We calculated the band gaps of 8 crystals with the rutile structure with LAK, using VASP. The results are collected in the table. The calculations used structures that had first been relaxed with LDA. One column, the mean atomic mass, comes from the formula rather than from the calculations.

```
crystal  mean atomic mass (u)  band gap (eV)
SiO2                     20.0          6.927
HfO2                     70.2          4.782
MgH2                      8.8          4.663
CaH2                     14.0          3.270
SrH2                     29.9          2.804
HgH2                     67.5          1.862
VO2                      27.6          0.000
CuH2                     21.9          0.000
```

The series MgH2 4.663 eV, CaH2 3.270 eV, SrH2 2.804 eV replaces one element by the next heavier member of its group each time. The band gap drops with every replacement. For this set of crystals, the mean atomic mass and the band gap appear to vary independently of each other.